Calculated with PBE in GPAW, the degree of spin polarisation near the Fermi level and net spin moment per atom of 8 crystals that contain tantalum are collected in the table below. From the formula alone follows the mean atomic mass, which is therefore not a calculated quantity.

| crystal | structure | degree of spin polarisation (%) | net moment per atom (μB) | mean atomic mass (u) |
|---|---|---|---|---|
| TaCrSe4 | Cmmm | 55.8 | 0.467 | 91 |
| Ta2CrN3 | Immm | 39.2 | 0.445 | 76 |
| TaFeSe4 | Cmmm | 29.7 | 0.279 | 92 |
| TaFe3 | Fm-3m | 11.3 | 1.266 | 87 |
| TaCo4Mo | F-43m | 10.4 | 0.304 | 85 |
| TiTaAl4 | F222 | 7.4 | 0.067 | 56 |
| Ta3Ru3N4 | P4mm | 7.0 | 0.054 | 90 |
| TiTaAg2 | P4/mmm | 4.6 | 0.192 | 111 |

Among these crystals, TaCrSe4 has the highest degree of spin polarisation near the Fermi level, at 55.8 %, while TiTaAg2 has the lowest, at 4.6 %. Crystals with a higher degree of spin polarisation near the Fermi level mostly have a larger net spin moment per atom as well. The tendency does not hold for Ta2CrN3 and TaFe3. Of the two, Ta2CrN3 has the higher degree of spin polarisation near the Fermi level (39.2 % against 11.3 %), while its net spin moment per atom is smaller: 0.445 μB against 1.266 μB.